### Computed defect formation energy and maximum gap near the Fermi level of selected point defects in crystals that contain aluminium

This entry collects calculated values of the defect formation energy and maximum gap near the Fermi level for 15 point defects in crystals that contain aluminium. All calculations were carried out in GPAW 26.7.0 at the r2SCAN level.

| crystal | crystal structure | defect | defect formation energy (eV) | max. gap near the Fermi level (eV) |
|---|---|---|---|---|
| ZnAl2O4 | spinel | Zn vacancy, cell of 27 atoms | 6.9 | 4.17 |
| Al5InN6 | R3 | N vacancy (site 4 of 4), cell of 23 atoms | 6.5 | 2.45 |
| AlAs | zinc blende | As-on-Al antisite, cell of 54 atoms | 3.9 | 0.45 |
| Al2In3AsP4 | Cm | P interstitial, cell of 31 atoms | 3.7 | 1.00 |
| Al3As2P | I-4m2 | P-on-Al antisite (next to 4 As), cell of 30 atoms | 3.2 | 1.23 |
| AlGaSbAs | R3m | Al interstitial, cell of 29 atoms | 2.6 | 0.80 |
| Al2SiO5 | P-1 | Al-on-Si antisite (site 1 of 2), cell of 32 atoms | 2.5 | 6.55 |
| AlGa5As6 | P3m1 | As-on-Ga antisite (site 5 of 5), cell of 36 atoms | 2.3 | 0.51 |
| AlIn2Sb3 | P3m1 | Al interstitial, cell of 25 atoms | 2.2 | 0.31 |
| Al8SbAs7 | Pm | H interstitial, cell of 33 atoms | 2.0 | 1.61 |
| Al3GaSbAs3 | R3m | As-on-Ga antisite, cell of 32 atoms | 1.9 | 0.54 |
| Al2In4SbAs5 | Cm | Sb-on-As antisite (site 4 of 5), cell of 36 atoms | 0.6 | 0.57 |
| AlGaInAs3 | Imm2 | Li interstitial, cell of 31 atoms | 0.4 | 1.01 |
| AlBN2 | R3m | Al-on-B antisite, cell of 28 atoms | -1.5 | 3.78 |
| AlIn2P3 | P3m1 | F interstitial, cell of 25 atoms | -2.5 | 1.66 |

Comparing the maximum gap near the Fermi level with the defect formation energy across the table reveals no evident trend.